Crystals with the spinel structure and their lattice parameter a and bulk modulus

The lattice parameter a and bulk modulus shown here for 10 crystals with the spinel structure were obtained by calculation, with MACE-MPA-0 as the method and MACE 0.3.16 as the program.

```
crystal   a (Å)  bulk modulus (GPa)
CaY2Se4   12.07               43.07
MgCr2Se4  10.78               65.02
CrIn2O4    9.15              111.58
Sc2CdO4    9.07              132.43
MgIr2O4    8.70              137.13
MgCo2O4    8.24              149.74
FeCo2S4    9.29              151.95
MgRh2O4    8.66              154.96
MgCr2O4    8.47              161.23
MgAl2O4    8.16              185.96
```

The bulk modulus spans from 43.07 GPa for CaY2Se4 up to 185.96 GPa for MgAl2O4. As a rule, though not a strict one, the crystals with a larger lattice parameter a are those with a lower bulk modulus.

The tendency does not always hold. For FeCo2S4 the lattice parameter a is 9.29 Å, for Sc2CdO4 it is 9.07 Å. The bulk modulus of FeCo2S4 is 151.95 GPa, which is higher than the 132.43 GPa of Sc2CdO4. The series MgCo2O4 149.74 GPa, MgRh2O4 154.96 GPa, MgIr2O4 137.13 GPa replaces one element by the next one down its group, but the bulk modulus shows no steady trend.